This entry records calculated mean nearest-neighbour distance, density and lattice parameter c for 16 crystals of space group Pmc2_1 that contain platinum. All values were obtained with r2SCAN as implemented in VASP.

| crystal | mean nearest-neighbour distance (Å) | density (g/cm³) | c (Å) |
|---|---|---|---|
| Pt2SiGe | 2.43 | 12.9 | 5.70 |
| ScTaGa2Pt2 | 2.59 | 12.8 | 6.33 |
| Pt4Si3Ge | 2.43 | 12.6 | 5.67 |
| Pt2WSi3 | 2.44 | 12.3 | 5.50 |
| TaPt2Si3 | 2.46 | 11.9 | 5.51 |
| HfPtSi2 | 2.55 | 10.8 | 6.04 |
| Pt2MoSi3 | 2.44 | 10.7 | 5.50 |
| PdPtSiGe | 2.46 | 10.7 | 5.67 |
| CoPtSiGe | 2.31 | 10.6 | 5.33 |
| NbPt2Si3 | 2.46 | 10.3 | 5.51 |
| VPt2Si3 | 2.43 | 10.2 | 5.43 |
| CoPtSi2 | 2.29 | 9.8 | 5.27 |
| TiPtGe2 | 2.55 | 9.7 | 5.98 |
| ZrPt2Si3 | 2.45 | 9.6 | 5.50 |
| NiPtSi2 | 2.32 | 9.6 | 5.38 |
| TiPtSiGe | 2.50 | 8.9 | 5.89 |

Of the crystals in the table, ScTaGa2Pt2 has the largest lattice parameter c (6.33 Å) and CoPtSi2 the smallest (5.27 Å). On the whole, the lattice parameter c is larger where the mean nearest-neighbour distance is larger, though the tendency is not strict. The tendency does not hold for ZrPt2Si3 and Pt2SiGe. Although the mean nearest-neighbour distance of ZrPt2Si3 is larger (2.45 Å, compared with 2.43 Å), its lattice parameter c of 5.50 Å is smaller than the 5.70 Å of Pt2SiGe.